# Crystals of space group Pmm2: volume per atom, formation energy and density

This table contains 6 crystals of space group Pmm2. Their volume per atom, formation energy and density were computed with PBE+D3(BJ) in ABINIT 10.8.3. The mean atomic mass is not a result of the calculations but follows from the chemical formula.

| crystal | volume per atom (Å³) | mean atomic mass (u) | formation energy (eV/atom) | density (g/cm³) |
|---|---|---|---|---|
| SrPbAsI | 45.2 | 124.2 | −0.703 | 4.56 |
| SrPbPI | 43.1 | 113.2 | −0.691 | 4.36 |
| CuAuICl | 23.7 | 105.7 | −0.099 | 7.42 |
| NaAuICl | 26.7 | 95.6 | −0.827 | 5.95 |
| LiAuICl | 26.3 | 91.6 | −0.831 | 5.79 |
| AlB3PN3 | 11.5 | 16.6 | −0.529 | 2.39 |

The density and the mean atomic mass vary largely independently of each other in the table.